### Outward shift of the neighbours, gap between filled and empty levels and maximum shift of a host atom of point defects in crystals that contain cadmium

For 9 point defects in crystals that contain cadmium, outward shift of the neighbours, gap between filled and empty levels and maximum shift of a host atom were calculated with r2SCAN using the unnamed plane-wave code and are tabulated below.

| crystal | crystal structure | defect | mean outward shift of neighbours (Å) | gap between filled and empty levels (eV) | max. shift of a host atom (Å) |
|---|---|---|---|---|---|
| CdPtF6 | R-3 | Cd-on-Pt antisite, cell of 32 atoms | 0.20 | 0.000 | 0.2 |
| Ga2CdSe4 | I-4 | Cd-on-Ga antisite (site 2 of 2), cell of 35 atoms | 0.20 | 0.000 | 0.2 |
| CdAg2GeTe4 | I-4 | Cd-on-Ge antisite, cell of 32 atoms | 0.17 | 0.000 | 0.2 |
| ZnCd2Hg3Te3S3 | Cm | Te-on-Hg antisite (site 2 of 2), cell of 36 atoms | 0.11 | 0.120 | 0.2 |
| Zn2CdTe2S | Cm | Te vacancy (next to 2 Cd and 2 Zn), cell of 35 atoms | -0.13 | 1.537 | 0.8 |
| Zn3Cd4SeS6 | R3m | S vacancy (site 5 of 6), cell of 41 atoms | -0.15 | 1.136 | 0.7 |
| Zn3CdO4 | P3m1 | O vacancy (site 3 of 8), cell of 47 atoms | -0.18 | 0.469 | 0.3 |
| Cd4SeS3 | P3m1 | S vacancy (site 1 of 3), cell of 31 atoms | -0.21 | 1.698 | 0.8 |
| ZnCdTe2 | R3m | Te vacancy (next to 3 Cd and 1 Zn), cell of 27 atoms | -0.40 | 1.723 | 0.8 |

Crystals with a larger outward shift of the neighbours mostly have a smaller gap between filled and empty levels. The Te vacancy in Zn2CdTe2S is an exception: its outward shift of the neighbours is larger than that of the O vacancy in Zn3CdO4 (-0.13 Å against -0.18 Å), yet its gap between filled and empty levels is larger (1.537 eV against 0.469 eV). Averaged over the 5 crystals that contain zinc, the outward shift of the neighbours is -0.15 Å. Over the others it is 0.09 Å.